**Exercise: comparing formation energy and shear modulus across crystals of three elements**

The table below lists the formation energy and shear modulus of 8 crystals of three elements, all calculated with PET-OMAD-S in UPET.

```
crystal           formation energy (eV/atom)  shear modulus (GPa)
TaNbC2 (P-3m1)                       -0.3466                163.2
Sc4Cu3Ag (Im-3m)                     -0.2571                 38.3
InAuPd2 (P-3m1)                      -0.2210                 35.5
Cu3AuSn4 (C2/m)                      -0.1005                 30.6
Zn6Se5S (Cm)                         -0.6957                 28.9
Mg6BiSb3 (Cm)                        -0.3462                 18.0
SiGe5Pb4 (Imm2)                       0.2556                 16.1
Ca2SbCl (P3m1)                       -1.4992                  8.5
```

The formation energy ranges from -1.4992 eV/atom for Ca2SbCl up to 0.2556 eV/atom for SiGe5Pb4. Comparing the formation energy and the shear modulus column, we find no clear trend between them. Compare TaNbC2 with Mg6BiSb3. Their formation energies are almost equal, -0.3466 eV/atom and -0.3462 eV/atom, while their shear moduli differ clearly: 163.2 GPa against 18.0 GPa.